The electron affinity, ionisation energy and band gap shown here for 11 films with (100) faces were not measured but calculated, with r2SCAN as implemented in VASP 6.6.1. The crystal structures had been relaxed beforehand with PBEsol.

| crystal | crystal structure | film | electron affinity (eV) | ionisation energy (eV) | band gap (eV) |
|---|---|---|---|---|---|
| AlNO4(100) | P2_1 | 11.6 Å | 5.36 | 7.72 | 2.360 |
| YAgTe2(100) | P-42_1m | 10.4 Å | 4.61 | 5.44 | 0.830 |
| Ag2GeS3(100) | Cmc2_1 | 17.5 Å | 4.50 | 5.76 | 1.254 |
| Cd2HgSe2S(100) | Imm2 | 6.4 Å | 4.26 | 5.76 | 1.507 |
| Al2GaAs3(100) | I-4m2 | 8.0 Å | 4.14 | 5.52 | 1.377 |
| Si5C(100) | I-4m2 | 5.3 Å, H-capped | 3.80 | 4.24 | 0.439 |
| NbAlO4(100) | C2/m | 5.8 Å | 3.78 | 7.93 | 4.156 |
| ZrO2(100) | Pca2_1 | 5.3 Å | 3.43 | 7.65 | 4.227 |
| ZrTiO4(100) | Pmn2_1 | 5.8 Å | 3.27 | 7.88 | 4.601 |
| SiGeSn(100) | Ima2 | 4.1 Å, H-capped | 3.01 | 5.07 | 2.061 |
| ZrSiO4(100) | I-4m2 | 9.3 Å | 2.35 | 5.60 | 3.254 |

On the whole, the ionisation energy increased with the band gap, so that crystals with a larger band gap mostly had a higher ionisation energy. An exception to this tendency was SiGeSn(100): its band gap was larger than that of Ag2GeS3(100) (2.061 eV against 1.254 eV), yet its ionisation energy was lower (5.07 eV against 5.76 eV).